### Outward shift of the neighbours and maximum shift of a host atom for niobium vacancies in crystals that contain carbon

Listed: 13 niobium vacancies in crystals that contain carbon, with their outward shift of the neighbours and maximum shift of a host atom from PET-OMAD-S calculations in UPET.

\begin{tabular}{lrrrr}
\hline
crystal & crystal structure & defect & mean outward shift of neighbours (Å) & max. shift of a host atom (Å) \\
\hline
Nb5CN4 & I4/m & Nb vacancy (next to 2 C and 4 N), cell of 29 atoms & 0.00 & 0.15 \\
Nb3CN2 & P-6m2 & Nb vacancy (next to 3 C and 3 N), cell of 23 atoms & 0.11 & 0.13 \\
NbMo2CN2 & P-6m2 & Nb vacancy, cell of 23 atoms & 0.08 & 0.08 \\
Ti2TaNbC4 & P2/m & Nb vacancy, cell of 31 atoms & 0.02 & 0.07 \\
TaNbCN & P3m1 & Nb vacancy, cell of 35 atoms & 0.13 & 0.18 \\
NbSiC2 & P3m1 & Nb vacancy (site 1 of 2), cell of 31 atoms & 0.14 & 0.27 \\
Ta4NbC5 & R-3m & Nb vacancy, cell of 39 atoms & 0.01 & 0.08 \\
Nb2SnC & P6\_3/mmc & Nb vacancy, cell of 31 atoms & 0.01 & 0.08 \\
Nb2CN & P-3m1 & Nb vacancy, cell of 35 atoms & 0.07 & 0.10 \\
Ta3NbC4 & Cmmm & Nb vacancy, cell of 31 atoms & -0.01 & 0.07 \\
TaNbC2 & P4/mmm & Nb vacancy, cell of 31 atoms & -0.01 & 0.05 \\
TiNbCN & P-6m2 & Nb vacancy (next to 5 C), cell of 35 atoms & 0.02 & 0.06 \\
Zr3NbC4 & R-3m & Nb vacancy, cell of 31 atoms & 0.07 & 0.08 \\
\hline
\end{tabular}

The maximum shift of a host atom is largest for the Nb vacancy in NbSiC2 (0.27 Å) and smallest for the Nb vacancy in TaNbC2 (0.05 Å). The outward shift of the neighbours tends to be larger where the maximum shift of a host atom is larger. This does not hold for the Nb vacancy in Nb5CN4 and the Nb vacancy in NbMo2CN2. The maximum shift of a host atom of the Nb vacancy in Nb5CN4, 0.15 Å, exceeds the 0.08 Å of the Nb vacancy in NbMo2CN2, but the outward shift of the neighbours of the Nb vacancy in Nb5CN4 is smaller: 0.00 Å against 0.08 Å.